# Longitudinal speed of sound, formation energy, density and Young's modulus across crystals of space group C2/m that contain oxygen

Using GPAW at the PBEsol level, we have calculated the longitudinal speed of sound, formation energy, density and Young's modulus of 8 crystals of space group C2/m that contain oxygen, and the table below sets them side by side.

| crystal | longitudinal speed of sound (km/s) | formation energy (eV/atom) | density (g/cm³) | Young's modulus (GPa) |
|---|---|---|---|---|
| Ca2BiSbO6 | 5.8 | -2.102 | 6.07 | 135.20 |
| AlInCu2O4 | 6.3 | -1.565 | 5.84 | 140.83 |
| ScAlO3 | 8.7 | -3.301 | 3.54 | 200.04 |
| SiO2 | 10.4 | -2.680 | 3.99 | 366.75 |
| Sr2BiSbO6 | 5.3 | -2.114 | 6.82 | 122.19 |
| ScInCu2O4 | 5.9 | -1.755 | 5.53 | 106.16 |
| Sr2HfSnO6 | 6.2 | -2.884 | 7.05 | 206.10 |
| GeO2 | 7.3 | -1.729 | 5.82 | 230.75 |

In the table, SiO2 has the highest Young's modulus and ScInCu2O4 the lowest, with values of 366.75 GPa and 106.16 GPa respectively. The table suggests that the Young's modulus generally follows the longitudinal speed of sound: crystals whose longitudinal speed of sound is higher mostly have a Young's modulus that is higher too. The tendency does not hold for AlInCu2O4 and Sr2HfSnO6. With a higher longitudinal speed of sound (6.3 km/s against 6.2 km/s), AlInCu2O4 still has a lower Young's modulus (140.83 GPa against 206.10 GPa).